**A table of films with (010) faces with electron affinity, ionisation energy and minimum direct gap**

This table lists 8 films with (010) faces. For each one it gives the electron affinity, ionisation energy and minimum direct gap. All values were calculated with PBE0@PBE in GPAW. One thing to know: the crystal structures came from an earlier relaxation with PBE.

| crystal | crystal structure | film | electron affinity (eV) | ionisation energy (eV) | minimum direct gap (eV) |
|---|---|---|---|---|---|
| ZrHfO4(010) | P2_1/m | 7.2 Å | 1.366 | 7.556 | 6.239 |
| BaSeS(010) | Cc | 9.9 Å | 2.440 | 5.386 | 2.952 |
| Na2Te(010) | Pnma | 7.2 Å | 2.450 | 5.483 | 3.033 |
| GeSnN2(010) | Ima2 | 7.8 Å | 2.754 | 5.303 | 3.184 |
| AlGa2P2N(010) | Cm | 3.7 Å | 2.924 | 6.750 | 4.156 |
| LiInSe2(010) | Pna2_1 | 4.3 Å | 3.380 | 7.242 | 3.900 |
| SiO2(010) | Cc | 13.2 Å | 4.001 | 8.305 | 4.304 |
| GeSnO4(010) | P2_1/c | 4.7 Å | 5.713 | 9.931 | 4.260 |

Now compare the ionisation energy with the minimum direct gap. A higher ionisation energy mostly comes with a larger minimum direct gap. The trend isn't perfect. Compare GeSnO4(010) with ZrHfO4(010). Ionisation energy: 9.931 eV and 7.556 eV. Minimum direct gap: 4.260 eV and 6.239 eV. So GeSnO4(010) has the higher ionisation energy, but its minimum direct gap is smaller.